**Table of band gap on the k-point mesh, formation energy and net spin moment per atom for crystals of space group C2/m that contain oxygen**

The following table gives the band gap on the k-point mesh, formation energy and net spin moment per atom for 21 crystals of space group C2/m that contain oxygen. The values are results of PBE+U calculations run in VASP. Gaps under 0.1 eV are given as zero. The column for mean atomic mass requires no calculation, since it is determined by the chemical formula.

```
crystal       gap on the k-point mesh (eV)  formation energy (eV/atom)  mean atomic mass (u)  net moment per atom (μB)
CsNi2O3                                0.3                      -1.080                    50                       0.0
Cs2CrAg2O4                             0.0                      -1.122                    66                       0.2
NaFeSe2O8                              2.0                      -1.428                    30                       0.4
KNa7Mn2O6                              0.4                      -1.581                    25                       0.0
Fe2CoBi3O9                             1.3                      -1.582                    63                       0.0
CrFePbO5                               1.7                      -1.638                    49                       0.5
V3AlCu3O8                              0.0                      -1.656                    33                       0.1
Li3Co2RuO6                             0.5                      -1.752                    28                       0.0
Mn3Zn2O8                               1.2                      -1.829                    33                       0.7
VMnCr2O8                               0.3                      -2.000                    28                       0.7
YV3Fe4O12                              1.9                      -2.150                    33                       0.1
Sr2Mn6O13                              0.0                      -2.173                    34                       1.0
LaV4Cu3O12                             0.0                      -2.204                    36                       0.1
K2V4Fe2O13                             0.9                      -2.211                    29                       0.0
Ca2CoAs2O8                             2.6                      -2.285                    32                       0.0
Sr5Cr3Ni2O14                           0.8                      -2.302                    39                       0.2
Mn3SiO5                                1.6                      -2.432                    30                       0.0
Mg2V3FeO8                              1.6                      -2.577                    28                       0.2
Rb2Nb4Fe2O13                           1.4                      -2.681                    41                       0.4
Sr4LaV5O15                             0.0                      -2.993                    39                       0.2
Sr3Ti4Mn2O15                           0.0                      -3.075                    34                       0.3
```

Knowledge of the net spin moment per atom of a crystal in this table gives little indication of its formation energy. The formation energy ranges from -3.075 eV/atom for Sr3Ti4Mn2O15 to -1.080 eV/atom for CsNi2O3. A comparison of group means shows that the 4 crystals that contain strontium average -2.636 eV/atom in formation energy, and the others -1.895 eV/atom.